Point defects in crystals that contain nickel: change in volume per atom and distance to the site's neighbours

The table lists the change in volume per atom and distance to the site's neighbours of 10 point defects in crystals that contain nickel, calculated with SevenNet-0 in SevenNet 0.13.0.

```
crystal	crystal structure	defect	change in volume (%)	mean distance to neighbours (Å)
Ti2NiPtSi4	Pm	6.25% Bi	3.68	2.8354
NiSbS	P2_13	12.5% Pb	0.91	2.7427
Fe3CoNiPd	P4mm	8.33% Al	0.94	2.5617
MnFe2NiB2	Fmm2	Cu-doped, cell of 36 atoms	1.71	2.5343
Hf6Ni16Ge7	Fm-3m	Sn-doped, cell of 29 atoms	2.04	2.5085
Fe3Co2Ni	P4/mmm	8.33% Cu, −3% biaxial strain in the (001) plane	1.62	2.5046
Ni	fcc	Zn-doped, cell of 27 atoms	0.70	2.4958
HfCoNiSi2	C2/m	Ge-doped, cell of 30 atoms	0.77	2.3272
NiSi2	I4/mmm	Co-doped, −0.75% biaxial strain in the (001) plane, cell of 24 atoms	-0.48	2.3136
Cd3Ni3S4	Pm	12.5% P	-0.09	2.1261
```

The distance to the site's neighbours tends to be larger where the change in volume per atom is larger. One exception: Sn-doped Hf6Ni16Ge7 has a larger change in volume per atom than NiSbS with 12.5% Pb (2.04 % against 0.91 %), while its distance to the site's neighbours is smaller (2.5085 Å against 2.7427 Å). The change in volume per atom ranges from -0.48 % for Co-doped NiSi2 to 3.68 % for Ti2NiPtSi4 with 6.25% Bi.